Calculations with the unnamed code at the PBEsol level supply the longitudinal speed of sound, density of states near the Fermi level and Debye temperature of the 11 crystals that contain tin assembled in the table.

```
crystal    structure  longitudinal speed of sound (km/s)  DOS within 0.2 eV of the Fermi level (states/eV per atom)  elastic Debye temperature (K)
GeSn2Pb2        Imm2                               2.930                                                       0.20                            154
Cu2AuSn         Amm2                               3.588                                                       0.26                            191
NiSn2          P-3m1                               3.695                                                       0.41                            221
AgPdSn2        P-3m1                               3.732                                                       0.35                            198
AuRhSn2        P-3m1                               3.980                                                       0.43                            230
IrSn2       fluorite                               3.985                                                       0.44                            219
ZrSn2           Cmcm                               4.499                                                       0.35                            300
In2Ni3Sn      P6/mmm                               4.781                                                       0.56                            329
NiCu2Sn         Amm2                               4.797                                                       0.44                            329
Ni3CuSn2      P6/mmm                               4.891                                                       0.52                            330
Zr6AlSnC2      Fm-3m                               5.809                                                       0.55                            372
```

The highest density of states near the Fermi level in the set belongs to In2Ni3Sn (0.56 states/eV per atom), and the lowest to GeSn2Pb2 (0.20 states/eV per atom). Taken together, the entries show the longitudinal speed of sound growing with the density of states near the Fermi level in most cases, so that a higher density of states near the Fermi level mostly goes with a higher longitudinal speed of sound. A counterexample is provided by AuRhSn2, whose density of states near the Fermi level is higher than that of ZrSn2 (0.43 states/eV per atom against 0.35 states/eV per atom) while its longitudinal speed of sound is lower (3.980 km/s against 4.499 km/s). Those 4 crystals in the table that contain nickel show a mean density of states near the Fermi level of 0.48 states/eV per atom, the rest one of 0.37 states/eV per atom.